### Tabulated defect formation energy and maximum shift of a host atom for point defects in crystals that contain silicon

The table below lists the defect formation energy and maximum shift of a host atom of 9 point defects in crystals that contain silicon. All values were calculated with MACE-MPA-0 using MACE.

\begin{tabular}{lrrrr}
\hline
crystal & crystal structure & defect & defect formation energy (eV) & max. shift of a host atom (Å) \\
\hline
In2SiGeO7 & Cm & In vacancy, cell of 32 atoms & 8.769 & 0.7 \\
Mg3ZnSiGeO8 & P3m1 & O vacancy (site 3 of 4), cell of 27 atoms & 6.612 & 0.2 \\
Si2Ge3SnN8 & Pm & Sn-on-Si antisite (site 2 of 2), cell of 28 atoms & 4.067 & 0.5 \\
TaSiC2 & R3m & Ta vacancy, cell of 27 atoms & 4.067 & 0.1 \\
HfSiO4 & Cmmm & O interstitial, cell of 25 atoms & 3.002 & 0.3 \\
SiGe & Cm & Ge vacancy (site 4 of 4), cell of 31 atoms & 2.521 & 0.4 \\
SiGe3 & P3m1 & Ge interstitial, cell of 37 atoms & 2.378 & 2.5 \\
Si2GeN4 & Pm & N vacancy (site 7 of 8), cell of 27 atoms & 1.941 & 0.2 \\
SiGe7 & R3m & Ge-on-Si antisite, cell of 32 atoms & -0.087 & 0.1 \\
\hline
\end{tabular}

Within this set of crystals, the maximum shift of a host atom shows no evident dependence on the defect formation energy.

All defects are taken to be neutral. Their energies are given for atoms exchanged with the pure elements.